The table below lists volume per atom, density of states near the Fermi level and formation energy for 21 crystals that contain silicon, all calculated at the MS2 level with VASP.

| crystal | structure | volume per atom (Å³) | DOS within 0.2 eV of the Fermi level (states/eV per atom) | formation energy (eV/atom) |
|---|---|---|---|---|
| SiSn | P-3m1 | 26.844 | 0.22 | 0.26 |
| Si3Sn4C | P3m1 | 24.521 | 0.27 | 0.70 |
| Si3Ge4C | P3m1 | 18.957 | 0.08 | 0.37 |
| ThRu2Si2 | I4/mmm | 16.891 | 0.47 | -0.83 |
| HfMoSi | P-62m | 16.201 | 0.98 | -0.57 |
| NbWSiGe | Pmm2 | 15.749 | 0.52 | -0.08 |
| TiNbSiGe | Pmm2 | 15.747 | 0.50 | -0.41 |
| ZrPtRuSi2 | I-4m2 | 15.382 | 0.36 | -0.82 |
| Nb2W2Si3Ge | Pmm2 | 15.370 | 0.53 | -0.09 |
| NbMoSi | P-62m | 15.346 | 0.37 | -0.49 |
| Ta2W2Si3Ge | Pmm2 | 15.186 | 0.52 | -0.03 |
| HfPtRuSi2 | I-4m2 | 15.177 | 0.34 | -0.72 |
| TaMoSi | P-62m | 15.104 | 0.34 | -0.46 |
| Pt2SiGe | P4mm | 14.946 | 0.15 | -0.45 |
| Ti2NbMoSi4 | Pmm2 | 14.892 | 0.46 | -0.32 |
| Pd2SiGe | P4mm | 14.651 | 0.25 | -0.44 |
| Ti2W2Si3Ge | Pmm2 | 14.643 | 0.37 | -0.20 |
| CoMoSi | half-Heusler | 13.888 | 1.02 | -0.08 |
| WSi2 | I4/mmm | 13.323 | 0.08 | -0.21 |
| Ni2SiGe | Pmm2 | 12.008 | 0.29 | -0.28 |
| TaSiC2 | Pmm2 | 11.418 | 0.31 | 0.52 |

For volume per atom, the range runs from 11.418 Å³ for TaSiC2 up to 26.844 Å³ for SiSn. In this table, volume per atom and density of states near the Fermi level show no clear relation to each other.